Crystals of three elements: densities

The table covers 8 crystals of three elements. Its columns give the densities, computed with PBE in VASP. One column is different: the mean atomic mass is taken from the formula, not from the calculations.

| crystal | density (g/cm³) | mean atomic mass (u) |
|---|---|---|
| La3Hf2O3 (R3m) | 7.7 | 103 |
| GdSeO (P4/nmm) | 7.1 | 84 |
| DyGe3P (P4/mmm) | 6.3 | 82 |
| ZnBe2Te5 (I4/m) | 5.9 | 90 |
| GaB3As4 (P3m1) | 5.2 | 50 |
| NiMoSi3 (cubic perovskite) | 4.8 | 48 |
| CaSbC (P4/nmm) | 4.8 | 58 |
| ZnBeSe2 (P-4m2) | 4.7 | 58 |

On the whole, a crystal with a higher mean atomic mass also has a higher density. This is a tendency, not a law. CaSbC is an exception. Its mean atomic mass is higher than that of GaB3As4 (58 u against 50 u). Yet its density is lower: 4.8 g/cm³ against 5.2 g/cm³. Density is mean atomic mass divided by volume per atom. For CaSbC the volume per atom is 20.23 Å³, and for GaB3As4 it is 16.09 Å³. So CaSbC is less dense, even with its heavier atoms. La3Hf2O3 has the highest density in the table, at 7.7 g/cm³. ZnBeSe2 has the lowest density, at 4.7 g/cm³.